# Elastic constant C44, elastic constant C12 and mean nearest-neighbour distance across crystals of the ReO3 type

The table covers 6 crystals of the ReO3 type. Each row gives the elastic constant C44, elastic constant C12 and mean nearest-neighbour distance as calculated with PBE in Quantum ESPRESSO.

```
crystal  C44 (GPa)  C12 (GPa)  mean nearest-neighbour distance (Å)
YF3             10         12                                2.189
BiF3             7         13                                2.282
ScF3            19         18                                2.030
WSe3            16         30                                2.470
AlF3            53         38                                1.824
WO3             69         44                                1.911
```

There is a tendency for the elastic constant C44 to be lower where the mean nearest-neighbour distance is larger. An exception to this is WSe3 compared with YF3. Its mean nearest-neighbour distance is larger (2.470 Å against 2.189 Å), and still its elastic constant C44 (16 GPa) is higher than that of YF3 (10 GPa). The extremes of the mean nearest-neighbour distance are WSe3 at 2.470 Å and AlF3 at 1.824 Å.